Using GPAW 26.7.0 with PBE+D3(BJ), I calculated the work function, layer spacing and mean nearest-neighbour distance of 7 sheets that contain oxygen, as listed below.

```
crystal      form  work function (eV)  layer spacing (Å)  mean nearest-neighbour distance (Å)
TiBrO    2 layers                4.77             8.0017                                 2.18
FeCoO4   2 layers                7.48             4.6007                                 1.88
NbWO4    2 layers                7.20             4.9561                                 2.03
CuSnO2   2 layers                5.17             4.3262                                 2.03
TaNbO4   2 layers                6.88             4.9271                                 2.02
MnCo2O6  2 layers                7.71             4.5207                                 1.88
CoO2     5 layers                7.64             4.4355                                 1.88
```

The smallest work function belonged to TiBrO (4.77 eV) and the largest work function to MnCo2O6 (7.71 eV). Crystals with a larger work function mostly had a smaller mean nearest-neighbour distance. This did not hold for NbWO4 compared with TaNbO4. With a larger work function of 7.20 eV against 6.88 eV, NbWO4 still had a larger mean nearest-neighbour distance, 2.03 Å against 2.02 Å.